# A table of minimum direct gaps for crystals of two elements

Using RPBE as implemented in VASP, we computed the minimum direct gaps of 7 crystals of two elements, and the table shows them side by side. Before these calculations, the crystal structures were relaxed with PBE. No calculation is behind the mean atomic mass. The formula of each crystal determines it.

| crystal | mean atomic mass (u) | minimum direct gap (eV) |
|---|---|---|
| Ta2S5 (Pbam) | 75 | 0.6 |
| Si3N4 (P6_3/m) | 20 | 4.5 |
| ZnS (P6_3mc) | 49 | 2.2 |
| B4C3 (R-3m) | 11 | 2.4 |
| WN2 (P6_3/mmc) | 71 | 1.7 |
| Y2O3 (Ia-3) | 45 | 4.3 |
| Ta2S5 (Pmmn) | 75 | 1.1 |

Crystals with a higher mean atomic mass tend to have a smaller minimum direct gap. One pair that goes against it is Si3N4 and B4C3. Although Si3N4 has the higher mean atomic mass, 20 u compared with 11 u, its minimum direct gap of 4.5 eV is larger than the 2.4 eV of B4C3. At the top stands Si3N4, whose minimum direct gap of 4.5 eV is the largest in the table. At the other end lies Ta2S5 (Pbam), at 0.6 eV. Averaged over the 3 crystals that contain sulfur, the minimum direct gap comes to 1.3 eV. For the others it is 3.2 eV.